We start with 8 crystals of space group P6/mmm. Their net spin moments per atom were calculated with LAK in VASP, and the table shows the results. The structures themselves come from an earlier relaxation with PBEsol, not from the method used for the properties. The column with the mean atomic mass follows from the formula alone, not from the calculations.

| crystal | net moment per atom (μB) | mean atomic mass (u) |
|---|---|---|
| GaFe2 | 0.000 | 60.5 |
| KMg9Co2 | 0.231 | 31.3 |
| PrRu3B2 | 0.297 | 77.6 |
| CaLi9Co2 | 0.303 | 18.4 |
| SrLi9Co2 | 0.330 | 22.3 |
| BaLi9Co2 | 0.367 | 26.5 |
| YCo4B | 0.914 | 55.9 |
| ErP2 | 0.936 | 76.4 |

If you compare the net spin moment per atom with the mean atomic mass crystal by crystal, no clear trend appears.